Mean nearest-neighbour distance, band gap and energy above the bulk of sheets that contain tin

For 6 sheets that contain tin, mean nearest-neighbour distance, band gap and energy above the bulk were calculated with rev-vdW-DF2, using VASP. The results are collected below.

| crystal | form | mean nearest-neighbour distance (Å) | band gap (eV) | energy above the bulk (J/m²) |
|---|---|---|---|---|
| HgSnS2 | single layer | 2.57 | 0.00 | 0.76 |
| NbSnS4 | single layer | 2.50 | 0.00 | 0.36 |
| W2SnSe2S4 | single layer | 2.47 | 0.33 | 0.37 |
| ZnSnS2 | single layer | 2.44 | 1.70 | 0.28 |
| CdSnS2 | single layer | 2.56 | 0.88 | 0.30 |
| HfSnSe4 | 3 layers | 2.69 | 0.00 | 0.32 |

For most crystals, the larger the band gap, the lower the energy above the bulk. The trend does not always hold. W2SnSe2S4 has a larger band gap than HfSnSe4 (0.33 eV against 0.00 eV), yet its energy above the bulk is higher: 0.37 J/m² compared with 0.32 J/m².